**Crystals of three elements compared by maximum zone-centre phonon frequency without LO shift and density**

Using WC in SIESTA, we computed the maximum zone-centre phonon frequency without LO shift and density of 17 crystals of three elements. The table summarizes what came out.

| crystal | structure | max. phonon at Γ, no LO shift (cm⁻¹) | density (g/cm³) |
|---|---|---|---|
| RbAgI2 | P-3m1 | 99.68 | 5.149 |
| Zn2TeSe | P4/mmm | 174.53 | 6.652 |
| Y2ZnRh | P4/mmm | 188.96 | 7.015 |
| NaCuSe | P4/nmm | 199.30 | 4.940 |
| RbLaS2 | R-3m | 242.12 | 3.991 |
| GaInAs2 | R3m | 249.47 | 5.331 |
| Ga4SbAs3 | Amm2 | 259.16 | 5.276 |
| BaTiTe3 | P6_3/mmc | 267.82 | 6.087 |
| VCu3Se4 | P-43m | 342.52 | 5.520 |
| Li2MgPb | P6_3/mmc | 350.88 | 4.457 |
| VCu3S4 | P-43m | 447.29 | 4.049 |
| Bi2SO2 | I4/mmm | 468.17 | 8.962 |
| NbTeF2 | P4/mmm | 559.89 | 4.849 |
| Sr2SiO4 | I4/mmm | 622.30 | 5.282 |
| GaCuO2 | P6_3/mmc | 754.98 | 6.193 |
| WSnO5 | Pm | 867.71 | 6.702 |
| Cs2PtC2 | P-3m1 | 1804.86 | 5.823 |

Of the crystals listed, Cs2PtC2 has the highest maximum zone-centre phonon frequency without LO shift (1804.86 cm⁻¹) and RbAgI2 has the lowest maximum zone-centre phonon frequency without LO shift (99.68 cm⁻¹). No clear trend links density to maximum zone-centre phonon frequency without LO shift in this set of crystals. Although the density of Zn2TeSe (6.652 g/cm³) almost matches that of WSnO5 (6.702 g/cm³), the maximum zone-centre phonon frequency without LO shift does not: 174.53 cm⁻¹ against 867.71 cm⁻¹.